# Computed cohesive energies of selected crystals that contain nitrogen

For 9 crystals that contain nitrogen, the cohesive energies were calculated with the unnamed code with VASP 6.6.1 at the AFQMC level. The results are given in the table. The geometries used were obtained from a preceding relaxation with HSE06+D3. Unlike the other quantities, the mean atomic mass follows from the composition alone and was not obtained from the calculations.

```
crystal           cohesive energy (eV/atom)  mean atomic mass (u)
CuCN (P6mm)                            5.04                 29.85
CuCN (R3m)                             5.02                 29.85
AuCN (P6mm)                            4.92                 74.33
AgCN (P6mm)                            4.62                 44.63
AgCN (R3m)                             4.61                 44.63
PNF2 (Cmc2_1)                          4.38                 20.74
H4CN2O (P-42_1m)                       4.20                  7.51
AsPN2F4 (Cm)                           3.92                 26.24
H4CSN2 (P-42_1m)                       3.90                  9.51
```

Where the cohesive energy is higher, the mean atomic mass is mostly higher too. CuCN (P6mm) goes against this: its cohesive energy is higher than that of AuCN (5.04 eV/atom against 4.92 eV/atom), yet its mean atomic mass is lower (29.85 u against 74.33 u). A further exception is observed for CuCN (R3m) and AgCN (P6mm): the cohesive energy of CuCN (R3m) is higher (5.02 eV/atom against 4.62 eV/atom), but its mean atomic mass is lower than that of AgCN (P6mm) (29.85 u against 44.63 u). The cohesive energy ranges from 3.90 eV/atom for H4CSN2 to 5.04 eV/atom for CuCN (P6mm). The possibility of making all of these crystals is not shown by these calculations, and some of the crystals exist only on paper.